**Results for crystals of space group Pm-3m that contain carbon: lattice parameter a and minimum optical phonon frequency**

We calculated the lattice parameter a and minimum optical phonon frequency of 9 crystals of space group Pm-3m that contain carbon with LDA. The runs were done in GPAW. The table below collects the results.

| crystal | a (Å) | min. optical phonon at Γ (cm⁻¹) |
|---|---|---|
| YAg3C | 4.335 | -52 |
| Lu3PbC | 4.659 | 90 |
| Sc3TlC | 4.448 | 120 |
| Ta3InC | 4.270 | 119 |
| Y3PbC | 4.805 | 92 |
| HfAg3C | 4.247 | -31 |
| Sc3PbC | 4.456 | 129 |
| Y3TlC | 4.807 | 80 |
| Lu3TlC | 4.657 | 80 |

Y3TlC has the largest lattice parameter a in the table, at 4.807 Å. HfAg3C has the smallest, at 4.247 Å. We find no clear trend between the lattice parameter a and the minimum optical phonon frequency. We separate the 3 crystals that contain yttrium from the rest. Their mean lattice parameter a is 4.649 Å, against 4.456 Å for the others. Negative entries in the phonon table denote imaginary frequencies. An imaginary frequency indicates that the structure is not stable in this form.